### Table of change in volume per atom and density of states near the Fermi level for point defects in crystals that contain germanium

We calculated the change in volume per atom and density of states near the Fermi level of 14 point defects in crystals that contain germanium with rSCAN. The calculations were run in VASP, and the results are collected in the table below.

| crystal | crystal structure | defect | change in volume (%) | DOS within 0.4 eV of the Fermi level (states/eV per atom) |
|---|---|---|---|---|
| Si2Ge3Sn5 | Cm | 16.7% Al | 0.226 | 0.15 |
| Si2Ge5Sn | P3m1 | Sb-doped, cell of 32 atoms | 0.278 | 0.18 |
| Si6GeC5 | Pmm2 | 16.7% Ga | 2.663 | 0.20 |
| GeSnPb2 | R3m | 14.3% Sb | 1.902 | 0.20 |
| Si7Ge3C4 | Imm2 | 25% N | 0.336 | 0.20 |
| W3Mo2Si6Ge4 | I4mm | 25% As | 0.691 | 0.22 |
| Pd6SiGe2 | P-6 | 25% Ga | -0.032 | 0.26 |
| Mo4SiGe7 | Pm | 14.3% Al | 0.032 | 0.27 |
| Ge4Sn | I-4m2 | 12.5% Sb | 7.345 | 0.29 |
| Ti3GeC2 | P6_3/mmc | In-doped, cell of 48 atoms | 1.143 | 0.29 |
| Ni5Pt3Si2Ge2 | P3m1 | 16.7% Zn | -1.052 | 0.37 |
| NbMoSi2Ge2 | Pm | 25% In | 4.056 | 0.46 |
| VGe3 | Pm-3n | 16.7% Si | -3.214 | 0.49 |
| Ti2SiGe | C2/m | 25% As | 2.089 | 0.53 |

For these crystals the change in volume per atom and the density of states near the Fermi level appear unrelated, at least in any way that is clear from the table.